## Calculated formation energy, mean nearest-neighbour distance and band gap for crystals of space group P6_3/mmc that contain oxygen

Below are the formation energy, mean nearest-neighbour distance and band gap for 11 crystals of space group P6_3/mmc that contain oxygen. All values are my own calculations, done with PW91 in SIESTA 5.4.2.

```
crystal,formation energy (eV/atom),mean nearest-neighbour distance (Å),band gap (eV)
InCuO2,-1.1263,1.947,0.15
InNiO3,-1.1731,1.956,0.00
InCoO3,-1.2331,1.977,0.00
GaCuO2,-1.3284,1.911,0.75
InFeO3,-1.4486,2.035,0.00
MnInO3,-1.7144,2.004,0.00
GaInO3,-1.7282,2.025,1.10
AlCuO2,-2.1126,1.894,1.84
AlInO3,-2.2995,1.964,2.00
NaNbO2,-2.3574,2.211,1.40
ScInO3,-2.5943,2.105,2.08
```

Replacing one element by the next in its group gives AlCuO2 1.84 eV, GaCuO2 0.75 eV, InCuO2 0.15 eV, so the band gap falls at each step. As a rule in this table, a higher formation energy goes together with a smaller band gap. InCuO2 and InFeO3 go against this. InCuO2 has the higher formation energy of the two, -1.1263 eV/atom compared with -1.4486 eV/atom, but its band gap, 0.15 eV, is larger than the 0.00 eV of InFeO3. For MnInO3 I get a formation energy of -1.7144 eV/atom and for GaInO3 one of -1.7282 eV/atom, so nearly the same. Their band gaps, 0.00 eV and 1.10 eV, are clearly apart.